Here are 12 crystals that contain gold. We calculated their formation energy and volume per atom with PET-OMat-S, using UPET 0.3.1. The mean atomic mass is here for reference. It's fixed by the formula, not computed.

| crystal | formation energy (eV/atom) | volume per atom (Å³) | mean atomic mass (u) |
|---|---|---|---|
| Ni6CuAu5 (Pmm2) | 0.20 | 15.715 | 116.7 |
| NiAgAu2 (F-43m) | 0.11 | 16.214 | 140.1 |
| AgAu4Sb (P-6m2) | 0.02 | 19.443 | 169.6 |
| Cu7Ag2Au3 (P-4m2) | -0.01 | 14.383 | 104.3 |
| InAu4Ge (P-6m2) | -0.01 | 19.202 | 162.6 |
| AgAu2 (Immm) | -0.06 | 17.880 | 167.3 |
| AlAuTe2 (P-3m1) | -0.11 | 24.966 | 119.8 |
| Rb3Ag2AuC6N6 (P-1) | -0.13 | 27.672 | 45.8 |
| NaCdAu2Ge2 (Imm2) | -0.17 | 21.202 | 112.4 |
| AlIn3Cu2Au2Te8 (C2) | -0.27 | 31.931 | 119.6 |
| Zr2InAu2 (P4/mbm) | -0.51 | 20.893 | 138.2 |
| KEuAu2As2 (P-3m1) | -0.69 | 26.218 | 122.5 |

The volume per atom runs from 14.383 Å³ for Cu7Ag2Au3 up to 31.931 Å³ for AlIn3Cu2Au2Te8. Put the formation energy next to the volume per atom. Mostly, when one goes up, the other goes down. The trend isn't perfect. Compare Rb3Ag2AuC6N6 with Zr2InAu2. Formation energy: -0.13 eV/atom and -0.51 eV/atom. Volume per atom: 27.672 Å³ and 20.893 Å³. So Rb3Ag2AuC6N6 has the higher formation energy, but its volume per atom is larger.